Calculated distance to the site's neighbours and change in volume per atom of point defects in crystals that contain zinc

The table below lists the distance to the site's neighbours and change in volume per atom of 19 point defects in crystals that contain zinc. All values were calculated with CHGNet 0.3.0 using the chgnet package.

\begin{tabular}{lrrrr}
\hline
crystal & crystal structure & defect & mean distance to neighbours (Å) & change in volume (\%) \\
\hline
ZnAl2O4 & spinel & 25\% Se & 2.2607 & 4.84 \\
ZnO & zinc blende & P-doped, cell of 32 atoms & 2.2685 & 4.37 \\
Mg2Zn2SeS3 & P3m1 & 16.7\% Sb, +1.6\% biaxial strain in the (0001) plane & 2.7160 & 3.56 \\
MgZnO2 & P3m1 & La-doped, cell of 36 atoms & 2.2793 & 3.24 \\
Zn2CdO3 & P6\_3mc & As-doped, cell of 36 atoms & 2.5572 & 2.84 \\
TiZnO3 & R-3 & Sb-doped, cell of 40 atoms & 2.0312 & 1.56 \\
Mg2Zn3S5 & R3m & Se-doped, cell of 30 atoms & 2.5223 & 0.93 \\
ZnN2O6 & Pa-3 & Mg-doped, cell of 36 atoms & 2.1104 & 0.87 \\
LaZn & CsCl type & Sr-doped, cell of 32 atoms & 3.3008 & 0.74 \\
ZnAl2S4 & I-4 & 25\% Ge & 2.3143 & 0.47 \\
ZnAl6SnN8 & Pm & O-doped, cell of 32 atoms & 2.0373 & 0.43 \\
MgZn7O8 & Amm2 & 6.25\% N & 1.9896 & 0.28 \\
ZnCd2Te2Se & Imm2 & V-doped, cell of 30 atoms & 2.5537 & -0.32 \\
ZnCu & CsCl type & 12.5\% Fe & 2.5396 & -0.52 \\
Zn2HgSeS2 & P3m1 & Ga-doped, cell of 36 atoms & 2.4668 & -0.65 \\
Mg3ZnO4 & Pmm2 & Al-doped, +0.75\% biaxial strain in the (010) plane, cell of 32 atoms & 1.8961 & -0.86 \\
ZnCu2GeTe4 & I-4 & 12.5\% Co, +0.8\% biaxial strain in the (001) plane & 2.4192 & -0.92 \\
ZnAgPt2 & P4/mmm & Li-doped, cell of 32 atoms & 2.7518 & -0.98 \\
Mg4ZnO5 & C2/m & 12.5\% Li & 2.1704 & -1.00 \\
\hline
\end{tabular}

At one end of the range lies Sr-doped LaZn, with a distance to the site's neighbours of 3.3008 Å, and at the other end lies Al-doped Mg3ZnO4, with a distance to the site's neighbours of 1.8961 Å. When the entries are compared, no systematic connection is found between the change in volume per atom and the distance to the site's neighbours.